The following band gaps values were obtained from GPAW calculations with HSE06@PBE. The set comprised 8 crystals that contain lead. All calculations used structures previously relaxed at the PBE level. The mean atomic mass column was taken from the formula, not from the calculations.

```
crystal              mean atomic mass (u)  band gap (eV)
Cs2PbF6 (Fm-3m)                      65.2            5.6
Cs3Rb5Pb2Cl12 (R32)                  75.7            5.4
In2Pb2O5 (Ima2)                      80.4            2.4
PbSbBrO2 (I4mm)                      88.2            2.3
PbCl2 (rutile)                       92.7            4.0
Zn3Pb5SeS7 (P3m1)                    96.0            1.3
BaPbSO (R3m)                         98.1            2.7
ZnCdPb6Se8 (P2/m)                   128.3            0.8
```

As a rule, where the band gap was larger, the mean atomic mass was lower. PbCl2 and In2Pb2O5 went against this trend. PbCl2 had the larger band gap of the two (4.0 eV against 2.4 eV), yet its mean atomic mass was higher: 92.7 u against 80.4 u. The tendency likewise did not hold for BaPbSO and PbSbBrO2. The band gap of BaPbSO was larger at 2.7 eV, compared with 2.3 eV for PbSbBrO2, while its mean atomic mass was higher, at 98.1 u compared with 88.2 u.